## Volume per atom and effective electron mass across crystals of space group Cmmm

The table below covers 7 crystals of space group Cmmm and gives the volume per atom and effective electron mass of each. PBEsol calculations in SIESTA 5.4.2 supply every value.

```
crystal       volume per atom (Å³)  electron mass (mₑ)
Si3CO8                         7.5               0.527
HfSi3O8                        9.0               0.752
NbAsO4                        12.1               0.274
Ba2SrTi3O9                    12.3               0.543
Sr3Zr2SnO9                    13.9               0.468
BaSr2Zr2SnO9                  14.1               0.523
Ca3PbF8                       14.3               1.196
```

Across these crystals, the effective electron mass and the volume per atom do not relate in any obvious pattern. The 3 crystals that contain strontium have a mean volume per atom of 13.4 Å³. The others average 10.7 Å³. The table's largest volume per atom belongs to Ca3PbF8 (14.3 Å³), its smallest to Si3CO8 (7.5 Å³).